**Crystals of three elements: calculated minimum direct gaps**

The following table summarizes the minimum direct gaps of 11 crystals of three elements, as calculated with VASP at the B3LYP level. All calculations were performed on geometries previously relaxed with PBE. The mean atomic mass is included for reference and is derived from the chemical formula rather than from the calculations.

| crystal | mean atomic mass (u) | minimum direct gap (eV) |
|---|---|---|
| SnSiO4 (F-43m) | 35.13 | 4.9 |
| SnSe2O6 (Pa-3) | 41.41 | 4.6 |
| HfTiO4 (P-42_1m) | 48.39 | 4.2 |
| CeSO (half-Heusler) | 62.73 | 2.8 |
| MgZnF4 (Cmmm) | 27.61 | 7.5 |
| MgZnBr4 (Cmmm) | 68.22 | 3.7 |
| BaSnO3 (cubic perovskite) | 60.81 | 2.8 |
| Li4AgBr5 (I4/mmm) | 53.52 | 5.0 |
| CsFeS2 (Immm) | 63.22 | 2.9 |
| MgZnCl4 (Cmmm) | 38.58 | 5.1 |
| K2BrCl (P4/mmm) | 48.39 | 6.1 |

In the series MgZnF4 7.5 eV, MgZnCl4 5.1 eV, MgZnBr4 3.7 eV, only one element changes, moving down a group of the periodic table, and the minimum direct gap decreases at each step. In most cases, the minimum direct gap is smaller where the mean atomic mass is higher. A deviation is observed for K2BrCl compared with SnSiO4. Its mean atomic mass is higher (48.39 u against 35.13 u), but its minimum direct gap (6.1 eV) is larger than that of SnSiO4 (4.9 eV).